We calculated the volume per atom and density of 10 crystals that contain mercury with Stillinger-Weber in LAMMPS 22 Jul 2025, and the results are listed below. Keep in mind that the mean atomic mass column is taken from the formula, not from the calculations.

\begin{tabular}{lrrr}
\hline
crystal & volume per atom (Å³) & density (g/cm³) & mean atomic mass (u) \\
\hline
CdHg4Se5 (Imm2) & 28.056 & 7.8 & 130.96 \\
Zn2CdHgS4 (R3m) & 22.230 & 5.3 & 71.50 \\
Cd4Hg4Te3Se4S (R3m) & 29.716 & 6.9 & 123.92 \\
Cd4HgTe5 (P3m1) & 33.926 & 6.3 & 128.82 \\
CdHgTeSe (P222\_1) & 30.783 & 7.0 & 129.89 \\
Zn3Hg3SeS5 (P3m1) & 22.850 & 6.3 & 86.43 \\
Zn2HgTe3 (P1) & 28.420 & 7.0 & 119.02 \\
Zn2CdHgS4 (P1) & 22.256 & 5.3 & 71.50 \\
CdHg2Se2S (Imm2) & 26.973 & 7.2 & 117.27 \\
Zn3HgSeS3 (R3m) & 21.924 & 5.4 & 71.49 \\
\hline
\end{tabular}

As a rule of thumb, the density tends to be higher where the mean atomic mass is higher. There are exceptions. Cd4HgTe5 goes against this: its mean atomic mass is higher than that of CdHg2Se2S (128.82 u against 117.27 u), yet its density is lower (6.3 g/cm³ against 7.2 g/cm³). Cd4HgTe5 is less dense than CdHg2Se2S even though its atoms are heavier. The reason is that they take up more room: the volume per atom is 33.926 Å³ for Cd4HgTe5 against 26.973 Å³ for CdHg2Se2S. Since density is the mean atomic mass divided by the volume per atom, the extra room more than makes up for the extra mass. The 5 crystals that contain zinc have a mean density of 5.9 g/cm³. The others average 7.0 g/cm³.